Formation energy, density and mean nearest-neighbour distance for crystals that contain selenium

For 16 crystals that contain selenium, the formation energy, density and mean nearest-neighbour distance below were calculated with PET-MAD-S 1.6 using UPET 0.3.1. Unlike the other columns, the mean atomic mass comes from the formula alone.

| crystal | structure | formation energy (eV/atom) | density (g/cm³) | mean atomic mass (u) | mean nearest-neighbour distance (Å) |
|---|---|---|---|---|---|
| Ta2Se3 | P2_1/m | -0.87 | 9.7 | 119.8 | 2.5797 |
| HgPb3Se4 | R-3m | -0.54 | 8.4 | 142.3 | 3.0210 |
| Pb5TeSe2S2 | I4mm | -0.63 | 7.7 | 138.6 | 2.9527 |
| Cd6Te2Se3S | C2/m | -0.57 | 6.8 | 99.9 | 2.7920 |
| ZnHgTeSe | P3m1 | -0.45 | 6.8 | 118.1 | 2.5624 |
| Zn6Te5Se | Cmmm | -0.30 | 6.7 | 92.4 | 2.7613 |
| Y4Te2Se | R-3m | -1.43 | 5.6 | 98.5 | 3.0003 |
| Zn2Cd3TeSe4 | Cm | -0.75 | 5.5 | 91.1 | 2.5538 |
| Zn3Cd3Te4SeS | Pm | -0.63 | 5.5 | 96.2 | 2.5818 |
| InCuSeS | Pm | -0.60 | 5.3 | 72.3 | 2.3768 |
| Zn2Cd3Se2S3 | Cm | -0.85 | 5.0 | 72.2 | 2.4444 |
| BaSe2 | C2/c | -1.64 | 4.9 | 98.4 | 2.7016 |
| Zn2SeS | Ima2 | -0.94 | 4.8 | 60.4 | 2.3686 |
| Y4P2Se3 | P-6m2 | -1.63 | 4.4 | 72.7 | 2.8142 |
| NaScSe2 | I4_1/amd | -1.77 | 4.2 | 56.5 | 2.7042 |
| SrLi4Se2Cl2 | P4/mmm | -1.77 | 2.6 | 38.2 | 2.5872 |

Crystals that contain tellurium (7 in the table) average -0.68 eV/atom in formation energy, the remaining ones -1.18 eV/atom. A higher formation energy tends to go with a higher density. Zn6Te5Se is an exception: its formation energy is higher than that of Ta2Se3 (-0.30 eV/atom against -0.87 eV/atom), yet its density is lower (6.7 g/cm³ against 9.7 g/cm³). Likewise, the formation energy of InCuSeS is higher than that of Y4Te2Se (-0.60 eV/atom against -1.43 eV/atom), while its density is lower (5.3 g/cm³ against 5.6 g/cm³).